# Computed minimum direct gaps for a set of crystals that contain oxygen

Listed below are the minimum direct gaps of 12 crystals that contain oxygen, as obtained from calculations at the HSEsol level with VASP. Prior to these calculations, all structures were relaxed with PBE+D3(BJ). The mean atomic mass is determined by the formula of each crystal and is therefore independent of the calculations.

| crystal | structure | minimum direct gap (eV) | mean atomic mass (u) |
|---|---|---|---|
| Bi2S2O | P4/nmm | 1.175 | 99.6 |
| WMoO4 | P-6m2 | 2.082 | 57.3 |
| NiO2 | P-3m1 | 2.389 | 30.2 |
| Hg6Si2O7 | C2/m | 2.522 | 91.4 |
| V2O5 | P2_1/m | 3.031 | 26.0 |
| SnO2 | P6_3mc | 3.079 | 50.2 |
| VOF3 | Pnc2 | 3.505 | 24.8 |
| MgI2O6 | P3 | 4.340 | 41.6 |
| VOF3 | P4_1 | 4.963 | 24.8 |
| ScAlO3 | P3m1 | 5.179 | 24.0 |
| VOF3 | P2_1/c | 5.215 | 24.8 |
| ZrO2 | CdI2 type | 6.033 | 41.1 |

With a minimum direct gap of 6.033 eV, ZrO2 stands at the top of the set. Bi2S2O stands at the bottom, with 1.175 eV. An inverse relation between mean atomic mass and minimum direct gap is apparent. Crystals whose mean atomic mass is higher generally have a smaller minimum direct gap, though not in every case.

One departure from the trend concerns ZrO2 and VOF3 (Pnc2). With 41.1 u against 24.8 u, ZrO2 has the higher mean atomic mass, but its minimum direct gap (6.033 eV) is larger than that of VOF3 (Pnc2) (3.505 eV). The tendency is also not borne out by SnO2 and NiO2. In this case the crystal with the higher mean atomic mass, SnO2 at 50.2 u versus 30.2 u, has the larger minimum direct gap, 3.079 eV against 2.389 eV.